# Computed mean nearest-neighbour distance and surface energy for films that contain niobium

Calculations with the unnamed code at the r2SCAN level yielded the mean nearest-neighbour distance and surface energy reported below for 18 films that contain niobium.

```
crystal          crystal structure    film  mean nearest-neighbour distance (Å)  surface energy (J/m²)
NbWCN(11-20)                  P3m1   8.7 Å                               2.1202                    3.5
NbP(110)                    I4_1md   5.9 Å                               2.4617                    2.3
Nb8Au(100)                  I4/mmm  19.3 Å                               2.7917                    2.9
TaNbP2(100)                   Imm2   6.6 Å                               2.4540                    2.8
ScNbC2(11-20)                 R-3m   9.6 Å                               2.1191                    3.0
Nb2N3(10-10)                 P-3m1   5.2 Å                               1.7803                    2.0
TiNb2N3(010)                  Cmcm  15.3 Å                               2.1501                    2.2
Ta2NbC3(001)                  Immm   4.7 Å                               2.1750                    3.7
Sc2Nb2AgAu(010)                 Cm   4.5 Å                               2.7905                    1.7
TaNbAl6(010)                  C2/m   5.7 Å                               2.6966                    2.2
NbB2(10-11)                 P6/mmm  16.6 Å                               1.9777                    1.8
TaNbN2(110)                 Cmc2_1  12.3 Å                               2.1507                    3.1
Nb7Ru(100)                  I4/mmm   4.6 Å                               2.6461                    2.4
TiNbB2(010)                   Amm2   8.2 Å                               2.0486                    3.7
TaNbC2(11-20)                P-6m2   7.4 Å                               2.0770                    2.5
NbC(001)                 rock salt  11.2 Å                               2.1833                    1.5
TiNb2Mo3(110)               P4/mmm   6.7 Å                               2.7224                    2.6
Nb4As3P(010)                    Cm   6.8 Å                               2.5498                    2.1
```

TiNbB2(010) and TaNbC2(11-20) are almost equal in mean nearest-neighbour distance, at 2.0486 Å and 2.0770 Å, but their surface energies of 3.7 J/m² and 2.5 J/m² are clearly distinct. Within this table, the mean nearest-neighbour distance and the surface energy show no clear relation to each other.